Below are the mean nearest-neighbour distance and band gap of 7 sheets that contain chlorine, all calculated in the unnamed code at the r2SCAN+rVV10 level.

| crystal | form | mean nearest-neighbour distance (Å) | band gap (eV) |
|---|---|---|---|
| VCrCl2O2 | single layer | 2.09 | 0.32 |
| Ti2BrN2Cl | 2 layers | 2.17 | 0.52 |
| V2Br3Cl2F | single layer | 2.26 | 0.63 |
| Ti4BrN4Cl3 | single layer | 2.16 | 0.89 |
| TiAsCl | single layer | 2.51 | 1.06 |
| Sc2CCl2 | 2 layers | 2.43 | 1.13 |
| ZnCl2 | single layer | 2.45 | 5.34 |

The mean nearest-neighbour distance mostly rises with the band gap: a larger band gap tends to come with a larger mean nearest-neighbour distance. Compare Ti4BrN4Cl3 and Ti2BrN2Cl: the band gap is 0.89 eV against 0.52 eV, so larger for Ti4BrN4Cl3, but the mean nearest-neighbour distance of Ti4BrN4Cl3, 2.16 Å, is smaller than the 2.17 Å of Ti2BrN2Cl. ZnCl2 has the largest band gap in the table, 5.34 eV, and VCrCl2O2 the smallest, 0.32 eV.